Here the shear modulus and Debye temperature of 9 crystals that contain lanthanum are shown. Each value was calculated in UPET 0.3.1, with PET-OMAD-S as the method.

| crystal | shear modulus (GPa) | elastic Debye temperature (K) |
|---|---|---|
| La4AlAgSn2 (C2/m) | 22 | 195.1 |
| La2O3 (R-3c) | 25 | 260.1 |
| LaSc6GaN8 (C2/m) | 106 | 657.2 |
| LaNi2Si2 (I4/mmm) | 58 | 393.6 |
| La3PbTe4 (Pm-3m) | 14 | 147.2 |
| LaN (rock salt) | 52 | 348.2 |
| RbLaSe2 (R-3m) | 17 | 195.9 |
| La3SiI5 (P-1) | 5 | 99.0 |
| La4P3N (Pm-3m) | 29 | 263.4 |

The highest Debye temperature in the table is found for LaSc6GaN8 (657.2 K), and the lowest Debye temperature for La3SiI5 (99.0 K). A higher Debye temperature mostly goes with a higher shear modulus in this table, but not in every case. Not all crystals follow the trend, as RbLaSe2 and La4AlAgSn2 show. The Debye temperature is higher for RbLaSe2 (195.9 K versus 195.1 K), but the shear modulus of RbLaSe2, 17 GPa, is lower than that of La4AlAgSn2, 22 GPa. When the mean Debye temperature is taken separately, 422.9 K is obtained for the 3 crystals that contain nitrogen and 215.2 K for the others.